This table covers 9 crystals of space group Pmn2_1 that contain sulfur. For each of them it gives the mean nearest-neighbour distance and lattice parameter c. The values come from PBE calculations run in the unnamed plane-wave code.

```json
[
  {"crystal": "MgAg2SiS4", "mean nearest-neighbour distance (Å)": 2.284, "c (Å)": 6.57},
  {"crystal": "Cu2HgSnS4", "mean nearest-neighbour distance (Å)": 2.373, "c (Å)": 6.51},
  {"crystal": "MgAu2SiS4", "mean nearest-neighbour distance (Å)": 2.244, "c (Å)": 6.45},
  {"crystal": "Li2MgSiS4", "mean nearest-neighbour distance (Å)": 2.247, "c (Å)": 6.29},
  {"crystal": "MgCu2SiS4", "mean nearest-neighbour distance (Å)": 2.233, "c (Å)": 6.21},
  {"crystal": "CuInS2", "mean nearest-neighbour distance (Å)": 2.365, "c (Å)": 5.56},
  {"crystal": "AlCuS2", "mean nearest-neighbour distance (Å)": 2.239, "c (Å)": 5.32},
  {"crystal": "PbSO4", "mean nearest-neighbour distance (Å)": 1.664, "c (Å)": 5.05},
  {"crystal": "CdSO4", "mean nearest-neighbour distance (Å)": 1.624, "c (Å)": 4.90}
]
```

In most pairs of crystals, the one with the larger lattice parameter c also has the larger mean nearest-neighbour distance. MgAu2SiS4 does not fit this pattern when set beside CuInS2. Its lattice parameter c is larger, 6.45 Å against 5.56 Å. Its mean nearest-neighbour distance is smaller, 2.244 Å against 2.365 Å. MgAg2SiS4 has the largest lattice parameter c of the table, 6.57 Å. CdSO4 has the smallest, 4.90 Å. The mean lattice parameter c is 6.38 Å for the 4 crystals that contain silicon. For the rest it is 5.47 Å. The series MgCu2SiS4 6.21 Å, MgAg2SiS4 6.57 Å, MgAu2SiS4 6.45 Å follows one group of the periodic table downward. The lattice parameter c shows no steady trend along it.